In this section I turn to 8 point defects in crystals that contain zirconium. Their distance to the site's neighbours and density of states near the Fermi level, as listed below, come from calculations with rSCAN that I carried out in VASP.

```
crystal     crystal structure                      defect  mean distance to neighbours (Å)  DOS within 0.4 eV of the Fermi level (states/eV per atom)
Zr2HfCN2                 P3m1                       25% P                             2.45                                                       0.29
ZrHfN2                  P-6m2                      25% Se                             2.75                                                       0.41
ZrTiN2                   R-3m                       25% W                             2.17                                                       0.41
ZrHf5N6                 P-6m2                       20% W                             2.19                                                       0.31
ZrHf2C3                  P2/m                     16.7% B                             2.38                                                       0.21
Zr2Hf2TiN5               R-3m                       20% B                             2.33                                                       0.38
Zr3Tl                   Pm-3n  Bi-doped, cell of 32 atoms                             3.16                                                       1.01
Zr2AlAsTe2              P-4m2  Ga-doped, cell of 24 atoms                             2.78                                                       0.20
```

- The largest distance to the site's neighbours in the table belongs to Bi-doped Zr3Tl and the smallest to ZrTiN2 with 25% W.
- The density of states near the Fermi level gives little indication of the distance to the site's neighbours here. The two do not appear to be related in any clear way.
- If I take only the 5 crystals that contain nitrogen, the mean distance to the site's neighbours comes to 2.38 Å. The remaining crystals give a mean of 2.77 Å.